The table lists the Drude plasma energy and product of resistivity and mean free path of 9 crystals that contain molybdenum, as calculated with PBEsol in Quantum ESPRESSO 7.5.

```
crystal,structure,Drude plasma energy (eV),resistivity × mean free path (×10⁻¹⁶ Ω m²)
MoSi2,I4/mmm,2.411,51.785
WMoSiC,P3m1,3.981,15.481
MoC,WC type,4.299,16.076
TiAlMo2,P4/mmm,4.690,10.257
NbAlMo2,P4/mmm,4.815,9.688
TiNbMo,I4mm,5.525,6.537
TaVMoC2,R3m,5.573,7.910
MoB2,I4_1/amd,7.175,6.375
W2Mo,Fmmm,7.769,7.409
```

Of all crystals in the table, MoB2 has the smallest product of resistivity and mean free path (6.375 ×10⁻¹⁶ Ω m²) and MoSi2 the largest (51.785 ×10⁻¹⁶ Ω m²). In general, the Drude plasma energy is lower where the product of resistivity and mean free path is larger. An exception is found for MoC and WMoSiC: the product of resistivity and mean free path of MoC is larger (16.076 ×10⁻¹⁶ Ω m² against 15.481 ×10⁻¹⁶ Ω m²), yet its Drude plasma energy is higher (4.299 eV against 3.981 eV).